**Density of states near the Fermi level, lattice parameter a and density across a set of crystals of the CsCl type that contain platinum**

Using SIESTA 5.4.2 at the WC level, we computed the density of states near the Fermi level, lattice parameter a and density of 6 crystals of the CsCl type that contain platinum. The table collects these results. Mind that the mean atomic mass was not calculated in the same sense as the other columns: it is fixed by the chemical formula.

| crystal | DOS within 0.2 eV of the Fermi level (states/eV per atom) | a (Å) | mean atomic mass (u) | density (g/cm³) |
|---|---|---|---|---|
| LiPt | 0.3 | 2.92 | 101.01 | 13.5 |
| VPt | 1.7 | 3.09 | 123.01 | 13.8 |
| FePt | 1.4 | 3.02 | 125.46 | 15.1 |
| NbPt | 1.5 | 3.22 | 143.99 | 14.3 |
| TaPt | 1.3 | 3.22 | 188.01 | 18.8 |
| AuPt | 0.8 | 3.19 | 196.03 | 20.0 |

The density is highest for AuPt, at 20.0 g/cm³, and lowest for LiPt, at 13.5 g/cm³. In most cases, the crystal with the higher density also has the higher mean atomic mass. The tendency does not hold for FePt and NbPt. The density of FePt is higher, 15.1 g/cm³ against 14.3 g/cm³, but its mean atomic mass, 125.46 u, is lower than that of NbPt, 143.99 u. NbPt ends up less dense than FePt even with the heavier atoms. The volume per atom settles it: 16.7 Å³ for NbPt against 13.8 Å³ for FePt. Since density is just mean atomic mass divided by volume per atom, that difference in volume is the whole reason. Consider VPt 13.8 g/cm³, NbPt 14.3 g/cm³, TaPt 18.8 g/cm³. Only one element changes, down a group, and the density goes up at every step.